**On the maximum atomic spin moment and formation energy of crystals that contain carbon**

The following table gives the maximum atomic spin moment and formation energy of 12 crystals that contain carbon. Every value in it was calculated with PBE in VASP.

```
crystal	structure	max. spin moment of an atom (μB)	formation energy (eV/atom)
Fe21W2C6	Fm-3m	2.5	0.007
Lu3Fe11C4	P6/mmm	2.5	-0.146
Fe21Mo2C6	Fm-3m	2.5	0.013
Cr4PdPC2	I4/mcm	1.0	0.158
Be3Fe20C6	Fm-3m	2.0	0.029
V2Si3C5	P3m1	0.1	-0.052
Nb2V2Ni2C	I-4m2	0.0	-0.331
YVB3C	Pbam	0.4	-0.560
CaCr2GeC	Cmcm	0.0	-0.050
ZrNiC2	Pnma	0.0	0.126
Cr3GeC	Cmcm	1.4	-0.074
V3Co2Ni2C7	Cmcm	0.0	0.441
```

In this set, the maximum atomic spin moment and the formation energy appear to vary independently of each other. I find the highest formation energy for V3Co2Ni2C7, at 0.441 eV/atom, and the lowest for YVB3C, at -0.560 eV/atom.